Table of formation energy, effective hole mass and effective electron mass for crystals that contain zinc

Each row of the table is one of 10 crystals that contain zinc. The columns give the formation energy, effective hole mass and effective electron mass. All entries were obtained with PBE in Quantum ESPRESSO.

| crystal | structure | formation energy (eV/atom) | hole mass (mₑ) | electron mass (mₑ) |
|---|---|---|---|---|
| ZnSn3Te3Se | R3m | -0.23 | 0.31 | 0.617 |
| Zn2As3I | C2/c | -0.25 | 0.47 | 0.242 |
| Li4Zn4As3P | P-43m | -0.53 | 0.14 | 0.065 |
| Zn3HgS4 | P3m1 | -0.61 | 0.41 | 0.124 |
| Zn3Cd2Se2S3 | R3m | -0.68 | 0.34 | 0.107 |
| Zn2As2O7 | C2/m | -1.21 | 1.66 | 0.274 |
| ZnSnO3 | R32 | -1.47 | 1.77 | 0.174 |
| MgZn2CdO4 | Amm2 | -1.57 | 0.54 | 0.191 |
| Mg5Zn2O7 | I4/mmm | -2.29 | 0.87 | 0.301 |
| Mg4ZnO5 | I4/mmm | -2.40 | 0.87 | 0.341 |

Crystals with a larger effective hole mass mostly have a lower formation energy. Compare ZnSnO3 with Mg4ZnO5. ZnSnO3 has the larger effective hole mass of the two, 1.77 mₑ against 0.87 mₑ. Its formation energy is still higher, -1.47 eV/atom against -2.40 eV/atom. This pair is an exception.

A further exception involves Zn2As3I and Zn3Cd2Se2S3. The effective hole mass is 0.47 mₑ for Zn2As3I and 0.34 mₑ for Zn3Cd2Se2S3. So Zn2As3I has the larger effective hole mass. Its formation energy of -0.25 eV/atom is nevertheless higher than the -0.68 eV/atom of Zn3Cd2Se2S3. The largest effective hole mass in the table belongs to ZnSnO3, with 1.77 mₑ. The smallest belongs to Li4Zn4As3P, with 0.14 mₑ.